## Table of volume per atom and density for crystals that contain tantalum

This table covers 16 crystals that contain tantalum. Their volume per atom and density were obtained from calculations with PBEsol in the unnamed code. The mean atomic mass is not a calculated result but follows directly from the chemical formula.

| crystal | structure | volume per atom (Å³) | mean atomic mass (u) | density (g/cm³) |
|---|---|---|---|---|
| TaW2Mo | Heusler | 15.988 | 161.1 | 16.736 |
| Ta4Cu3 | P6/mmm | 14.882 | 130.6 | 14.576 |
| TaNbSb2 | Cm | 20.671 | 129.3 | 10.390 |
| ZrTaCu | I4mm | 16.910 | 111.9 | 10.989 |
| TaWCN | Pmm2 | 10.474 | 97.7 | 15.490 |
| TaWC2 | Pmm2 | 10.775 | 97.2 | 14.979 |
| Lu2TaN3O | Immm | 13.030 | 84.1 | 10.722 |
| TiTa2VC2 | P3m1 | 12.659 | 80.8 | 10.598 |
| TaSi2 | P6/mmm | 14.434 | 79.0 | 9.093 |
| Ti2Ta5SiC6 | R3m | 11.529 | 78.6 | 11.323 |
| TaCd2N3 | C2/m | 12.395 | 74.6 | 9.998 |
| TaAgO3 | R-3c | 11.952 | 67.4 | 9.359 |
| Y4TaN5 | I4 | 13.337 | 60.7 | 7.553 |
| TaNbVC3 | C2/m | 10.270 | 60.1 | 9.724 |
| Ta2V3MoC6 | P3m1 | 9.753 | 56.9 | 9.687 |
| LiTaO3 | P2_1/c | 12.027 | 47.2 | 6.514 |

TaW2Mo shows the highest density in the table (16.736 g/cm³), while LiTaO3 shows the lowest density (6.514 g/cm³). On the whole, the density increases with the mean atomic mass, though the trend admits exceptions. One departure from the trend concerns TaNbSb2 and Ti2Ta5SiC6. The mean atomic mass is 129.3 u for TaNbSb2 and 78.6 u for Ti2Ta5SiC6, while the density is 10.390 g/cm³ and 11.323 g/cm³ respectively, so the density of TaNbSb2 is lower. The lower density of TaNbSb2 compared with Ti2Ta5SiC6 follows entirely from its larger volume per atom, 20.671 Å³ against 11.529 Å³, which outweighs its heavier atoms. Averaged over the 3 crystals that contain tungsten, the density is 15.735 g/cm³, compared with 10.040 g/cm³ for the remaining entries. Ta4Cu3 and TaNbSb2 have nearly the same mean atomic mass (130.6 u and 129.3 u) but clearly different values of the density, at 14.576 g/cm³ and 10.390 g/cm³.